For 13 crystals with the Heusler structure, the formation energy and volume per atom were calculated with PBE in Quantum ESPRESSO and collected in the table below. Unlike the other columns, the mean atomic mass came directly from the formula of each crystal.

| crystal | mean atomic mass (u) | formation energy (eV/atom) | volume per atom (Å³) |
|---|---|---|---|
| RuWMo2 | 119.20 | 0.191 | 15.483 |
| InRu2W | 125.20 | 0.159 | 15.792 |
| Cr2GaCo | 58.16 | 0.150 | 12.901 |
| Mn2FeIr | 89.49 | -0.013 | 12.648 |
| Ni2AgSn | 85.99 | -0.029 | 14.790 |
| InAg2Au | 131.88 | -0.052 | 18.994 |
| NbWMo2 | 117.16 | -0.107 | 16.328 |
| Li2TlAg | 81.53 | -0.228 | 18.056 |
| LiIn2Ir | 107.20 | -0.312 | 17.381 |
| La2ZnHg | 135.95 | -0.392 | 28.543 |
| LiGa2Ir | 84.65 | -0.489 | 14.098 |
| NbAlRu2 | 80.51 | -0.647 | 14.772 |
| LiAl2Ir | 63.28 | -0.723 | 13.781 |

Where the volume per atom was larger, the mean atomic mass was mostly higher too. Li2TlAg and RuWMo2 did not fit this. The volume per atom of Li2TlAg was larger (18.056 Å³ against 15.483 Å³), but its mean atomic mass, 81.53 u, was lower than the 119.20 u of RuWMo2. Along LiAl2Ir 13.781 Å³, LiGa2Ir 14.098 Å³, LiIn2Ir 17.381 Å³, one element moved down its group while the others stayed the same, and each step raised the volume per atom. The volume per atom was largest for La2ZnHg and smallest for Mn2FeIr, with values of 28.543 Å³ and 12.648 Å³.